Computed Young's modulus, Poisson's ratio and volume per atom for a set of crystals of four elements

Here we look at 10 crystals of four elements. For each of them the table gives the Young's modulus, Poisson's ratio and volume per atom, calculated with HSE12s in the unnamed code.

```
crystal     structure  Young's modulus (GPa)  Poisson's ratio  volume per atom (Å³)
AlGaCu2O4        R-3m                    194           0.3247                10.334
LiCoIrSi        F-43m                    348           0.2397                10.889
AlGaAg2O4        R-3m                    152           0.3511                11.378
AlGaAu2O4        R-3m                    195           0.3318                11.428
Al4Co2RhRu     I4/mmm                    363           0.2177                12.034
Al4Co2AgRu     I4/mmm                    279           0.2444                12.650
YScAg2S4         Cmm2                     91           0.2904                20.608
Ga2Cu2TeS3         C2                     86           0.2882                21.013
GaCuTeS            Cc                     80           0.2832                23.051
Ga2Cu2Te3S         C2                     73           0.2798                25.346
```

The volume per atom ranges from 10.334 Å³ for AlGaCu2O4 to 25.346 Å³ for Ga2Cu2Te3S. There is a tendency in the table for the Young's modulus to be lower where the volume per atom is larger.

We should not read too much into this tendency. For Al4Co2RhRu the volume per atom is 12.034 Å³ and for AlGaCu2O4 it is 10.334 Å³, so Al4Co2RhRu has the larger volume per atom. Its Young's modulus, however, is higher, at 363 GPa against 194 GPa. The mean volume per atom is 22.505 Å³ for the 4 crystals that contain sulfur, and 11.452 Å³ for those that do not. A clear trend appears in AlGaCu2O4 10.334 Å³, AlGaAg2O4 11.378 Å³, AlGaAu2O4 11.428 Å³, where only one element changes down a group: the volume per atom increases from each crystal to the next.